# Computed values: work function and density of states near the Fermi level of films that contain platinum

In this example, SIESTA 5.4.2 and LDA were used to calculate the work function and density of states near the Fermi level for 10 films that contain platinum, and the results are collected in the table below. These calculations start from structures that had already been relaxed with PBEsol.

| crystal | crystal structure | film | work function (eV) | DOS within 0.2 eV of the Fermi level (states/eV per atom) |
|---|---|---|---|---|
| Al3Pt2(10-10) | P-3m1 | 14.6 Å | 4.612 | 0.247 |
| CoPtSi2(010) | Pmc2_1 | 17.7 Å | 4.780 | 0.298 |
| CoPtO2(11-20) | R-3m | 7.0 Å | 4.783 | 0.634 |
| Ni2Pd3PtSi3(010) | Amm2 | 21.1 Å | 4.822 | 0.260 |
| PdPtSiGe(100) | Pmn2_1 | 7.1 Å | 4.830 | 0.387 |
| CoPt(11-20) | R-3m | 9.3 Å | 4.919 | 1.291 |
| NiPt(11-20) | R-3m | 8.0 Å | 5.005 | 1.807 |
| NiPtSi(110) | half-Heusler | 7.8 Å | 5.161 | 0.525 |
| PtTeS(11-20) | P3m1 | 7.7 Å | 5.312 | 0.712 |
| Pt4Os(10-11) | R-3m | 4.8 Å | 5.937 | 1.278 |

Looking down the column, Pt4Os(10-11) has the largest work function in the table (5.937 eV), while Al3Pt2(10-10) has the smallest (4.612 eV). As a general pattern, the density of states near the Fermi level tends to be higher where the work function is larger. Some crystals may not follow it. Looking closely, PdPtSiGe(100) and CoPtO2(11-20) do not fit the pattern. The work function is 4.830 eV for PdPtSiGe(100) and 4.783 eV for CoPtO2(11-20), while the density of states near the Fermi level is 0.387 states/eV per atom for PdPtSiGe(100) and 0.634 states/eV per atom for CoPtO2(11-20), so the density of states near the Fermi level of PdPtSiGe(100) is lower.